For 7 crystals of four elements, the density, mean nearest-neighbour distance and net spin moment per atom were calculated with PBE in SIESTA 5.4.2, and the results are collected in the following table.

| crystal | structure | density (g/cm³) | mean nearest-neighbour distance (Å) | net moment per atom (μB) |
|---|---|---|---|---|
| MgVPCl | P4/mmm | 3.246 | 2.577 | 0.000 |
| TiNbAl3Co | Amm2 | 5.129 | 2.691 | 0.178 |
| Cs2HfTiBr6 | P-3m1 | 5.023 | 2.929 | 0.189 |
| Sr2ZrRuO6 | P4/mbm | 5.779 | 2.156 | 0.190 |
| Sr2RuSnO6 | P4/mcc | 6.150 | 2.139 | 0.206 |
| TiTa2CrO8 | Imm2 | 7.227 | 1.988 | 0.331 |
| BaRu2PbO6 | P4_2/mcm | 8.190 | 2.153 | 0.338 |

The net spin moment per atom ranges from 0.000 μB for MgVPCl to 0.338 μB for BaRu2PbO6. The net spin moment per atom and the density are broadly related in the same sense, a larger net spin moment per atom usually going with a higher density. The tendency does not hold for Cs2HfTiBr6 and TiNbAl3Co. Here Cs2HfTiBr6 has the larger net spin moment per atom (0.189 μB, against 0.178 μB for TiNbAl3Co), but its density, 5.023 g/cm³, is lower than the 5.129 g/cm³ found for TiNbAl3Co. A mean net spin moment per atom of 0.266 μB is obtained for the 4 crystals that contain oxygen, as compared with 0.122 μB for the others.